**Density, lattice parameter a and formation energy computed for crystals of space group P3**

Calculations with PBE in CP2K 2026.2 were carried out for 9 crystals of space group P3, and the resulting density, lattice parameter a and formation energy are tabulated below.

| crystal | density (g/cm³) | a (Å) | formation energy (eV/atom) |
|---|---|---|---|
| Si2GeSnO8 | 2.85 | 5.2260 | -1.985 |
| WSiGe2O8 | 3.25 | 5.2678 | -1.845 |
| Si2GePbO8 | 3.42 | 5.2602 | -1.787 |
| ZrHf2W3N6 | 12.91 | 5.2477 | -1.138 |
| Zr2HfW3N6 | 11.81 | 5.2598 | -1.117 |
| Zn6Te4SeS | 5.17 | 7.3441 | -0.557 |
| Pd6SiGe2 | 9.76 | 6.6854 | -0.525 |
| Cd6Te4SeS | 5.31 | 7.9096 | -0.503 |
| Hf3Ru3BiAs2 | 12.37 | 6.8264 | -0.494 |

The formation energy ranges from -1.985 eV/atom for Si2GeSnO8 to -0.494 eV/atom for Hf3Ru3BiAs2. A tendency is seen for the lattice parameter a to be larger in crystals whose formation energy is higher. An exception is ZrHf2W3N6: its formation energy is higher than that of WSiGe2O8 (-1.138 eV/atom against -1.845 eV/atom), yet its lattice parameter a is smaller (5.2477 Å against 5.2678 Å). The 3 crystals that contain oxygen have a mean formation energy of -1.872 eV/atom, the others one of -0.722 eV/atom. No statement on whether these crystals can be made is implied by the calculations. Some of them have not been made and exist only on paper.